For 12 crystals that contain tin the table gives volume per atom and elastic constant C33, each value calculated at the PBEsol level with GPAW.

```
crystal              volume per atom (Å³)  C33 (GPa)
ZnSnO3 (R32)                        11.35        251
Mg2HfSnO6 (R3)                      11.41        266
SiSnC2 (R3m)                        13.05        402
SnO2 (I4_1/amd)                     13.67        201
CuAgSn (I4/mmm)                     17.83        167
Si2Ge2SnC (P3m1)                    19.47        203
Ge2SnS3 (P3m1)                      20.61         59
Si6SnPb (R3m)                       23.61        128
Si2Sn (I-4m2)                       24.42        113
Ge3Sn (P-6m2)                       25.71        129
SnPbTeS (R3m)                       28.00         74
SnPb3Te3Se (P4/mmm)                 31.38        129
```

On the whole, the larger the volume per atom, the lower the elastic constant C33, as a rule rather than without fail. Compare SnPb3Te3Se with Ge2SnS3. The volume per atom is larger for SnPb3Te3Se (31.38 Å³ against 20.61 Å³), but the elastic constant C33 of SnPb3Te3Se is higher (129 GPa against 59 GPa). If you split the table, the 3 crystals that contain lead come to a mean elastic constant C33 of 110 GPa, and the rest to 199 GPa. SiSnC2 comes out with the highest elastic constant C33 in the table, 402 GPa, while Ge2SnS3 has the lowest, 59 GPa.